**Table of mean nearest-neighbour distance and maximum atomic spin moment: crystals of space group Pmmm**

Calculated values of mean nearest-neighbour distance and maximum atomic spin moment follow for 10 crystals of space group Pmmm. Method: PBE. Program: Quantum ESPRESSO.

```json
[
  {"crystal": "TiCoCu2", "mean nearest-neighbour distance (Å)": 2.406, "max. spin moment of an atom (μB)": 0.739},
  {"crystal": "CoCu3", "mean nearest-neighbour distance (Å)": 2.494, "max. spin moment of an atom (μB)": 1.614},
  {"crystal": "MnNiPdPt", "mean nearest-neighbour distance (Å)": 2.674, "max. spin moment of an atom (μB)": 3.636},
  {"crystal": "MnCoPd2", "mean nearest-neighbour distance (Å)": 2.685, "max. spin moment of an atom (μB)": 3.727},
  {"crystal": "CoNiPtRu", "mean nearest-neighbour distance (Å)": 2.599, "max. spin moment of an atom (μB)": 1.855},
  {"crystal": "CdFeO2", "mean nearest-neighbour distance (Å)": 2.292, "max. spin moment of an atom (μB)": 3.443},
  {"crystal": "MnCoNiPt", "mean nearest-neighbour distance (Å)": 2.615, "max. spin moment of an atom (μB)": 3.240},
  {"crystal": "Ni2AuIr", "mean nearest-neighbour distance (Å)": 2.577, "max. spin moment of an atom (μB)": 0.428},
  {"crystal": "Mn6CuPt5", "mean nearest-neighbour distance (Å)": 2.682, "max. spin moment of an atom (μB)": 3.824},
  {"crystal": "NbV2MoO8", "mean nearest-neighbour distance (Å)": 1.977, "max. spin moment of an atom (μB)": 1.280}
]
```

MnCoPd2 has the largest mean nearest-neighbour distance in the table, at 2.685 Å, and NbV2MoO8 the smallest, at 1.977 Å. A larger mean nearest-neighbour distance tends to go with a larger maximum atomic spin moment, though not in every case. Ni2AuIr and CdFeO2 are an exception. The mean nearest-neighbour distance of Ni2AuIr, 2.577 Å, exceeds that of CdFeO2, 2.292 Å, yet the maximum atomic spin moment of Ni2AuIr is smaller: 0.428 μB against 3.443 μB. The mean nearest-neighbour distance hardly differs between CoNiPtRu and MnCoNiPt, 2.599 Å and 2.615 Å. Their maximum atomic spin moment does: 1.855 μB and 3.240 μB.